The following values of mean nearest-neighbour distance, band gap, layer spacing and energy above the bulk were computed for 9 sheets that contain molybdenum. All calculations were performed with r2SCAN+D3(BJ)-ATM in the unnamed plane-wave code.

| crystal | form | mean nearest-neighbour distance (Å) | band gap (eV) | layer spacing (Å) | energy above the bulk (J/m²) |
|---|---|---|---|---|---|
| MoPBr | 2 layers | 2.500 | 0.00 | 6.43 | 0.800 |
| WMoSe4 | 3 layers | 2.526 | 1.26 | 6.60 | 0.331 |
| MoSeS | 2 layers | 2.441 | 1.33 | 6.50 | 0.312 |
| MoS2 | 4 layers | 2.402 | 1.03 | 6.23 | 0.319 |
| MoTeSe | 3 layers | 2.590 | 1.14 | 7.03 | 0.305 |
| CdMoTeO6 | 2 layers | 1.860 | 3.49 | 9.05 | 0.485 |
| NbMoSe4 | 2 layers | 2.547 | 0.00 | 6.42 | 0.384 |
| ReMoS4 | 4 layers | 2.380 | 0.00 | 6.19 | 0.339 |
| NbReMoS6 | 2 layers | 2.399 | 0.87 | 6.25 | 0.319 |

Crystals with a larger layer spacing are generally found to have a larger band gap as well, although the trend is not followed in every case. The trend does not hold for MoPBr and MoS2: although MoPBr has the larger layer spacing of the two (6.43 Å against 6.23 Å), its band gap of 0.00 eV is smaller than the 1.03 eV of MoS2.